## Calculated lattice parameter a and lattice parameter b for crystals of space group P2

We ran optB88-vdW calculations in CP2K for 9 crystals of space group P2. The table shows the resulting lattice parameter a and lattice parameter b. The mean atomic mass does not come from the calculations. You can get it from the formula alone.

```
crystal     mean atomic mass (u)  a (Å)  b (Å)
Ge3SnO8                     38.7   4.48  5.533
TiNbWSi6                    54.8   4.76  6.549
HfTiWSi6                    64.3   4.81  6.611
ZrTiWSi6                    54.6   4.83  6.636
HfTiCl8                     51.0   6.01  7.187
ScTaCl8                     51.0   6.12  7.226
ZrHfCl8                     55.3   6.19  7.330
ZrHfBr4Cl4                  73.1   6.34  7.622
ZrHfBr8                     90.9   6.54  7.771
```

Sorting by lattice parameter a gives the same sequence as sorting by lattice parameter b. Not a single crystal is out of place. The lattice parameter a is largest for ZrHfBr8 (6.54 Å) and smallest for Ge3SnO8 (4.48 Å).